Computed maximum zone-centre phonon frequency without LO shift, density and formation energy for crystals that contain lithium

What follows are the calculated maximum zone-centre phonon frequency without LO shift, density and formation energy of 10 crystals that contain lithium. The method was MACE-MPA-0, and the program was MACE 0.3.16. The mean atomic mass needs no simulation. Each formula determines it.

| crystal | max. phonon at Γ, no LO shift (cm⁻¹) | density (g/cm³) | formation energy (eV/atom) | mean atomic mass (u) |
|---|---|---|---|---|
| BaLi5 (P6/mmm) | 336.5 | 1.66 | 0.020 | 28.7 |
| LiSnS3 (P4mm) | 348.5 | 3.06 | -0.322 | 44.4 |
| Na3Li3P2 (Pmmm) | 410.3 | 1.24 | -0.356 | 19.0 |
| LiHg (CsCl type) | 240.5 | 9.32 | -0.373 | 103.8 |
| CsLiTe2 (P6_3/mmc) | 203.4 | 3.86 | -0.718 | 98.8 |
| KLi7O4 (P-43m) | 583.2 | 2.06 | -1.613 | 12.6 |
| LiZnP2HO7 (P-1) | 1627.6 | 3.18 | -2.141 | 20.6 |
| Li2Nb2ZnO7 (I4/mmm) | 766.7 | 4.22 | -2.224 | 31.4 |
| RbLiNb2O6 (R32) | 853.6 | 4.81 | -2.476 | 37.4 |
| KLiTa2O6 (R3) | 907.9 | 6.51 | -2.795 | 50.4 |

Look down the table, and a pattern appears. A higher maximum zone-centre phonon frequency without LO shift generally goes with a lower formation energy. LiSnS3 and CsLiTe2 break the pattern. The maximum zone-centre phonon frequency without LO shift of LiSnS3, 348.5 cm⁻¹, is higher than the 203.4 cm⁻¹ of CsLiTe2. Even so, its formation energy is higher: -0.322 eV/atom against -0.718 eV/atom. LiZnP2HO7 has the highest maximum zone-centre phonon frequency without LO shift in the table. The lowest belongs to CsLiTe2. Crystals that contain oxygen number 5 here. They have a mean maximum zone-centre phonon frequency without LO shift of 947.8 cm⁻¹, while the others have one of 307.8 cm⁻¹.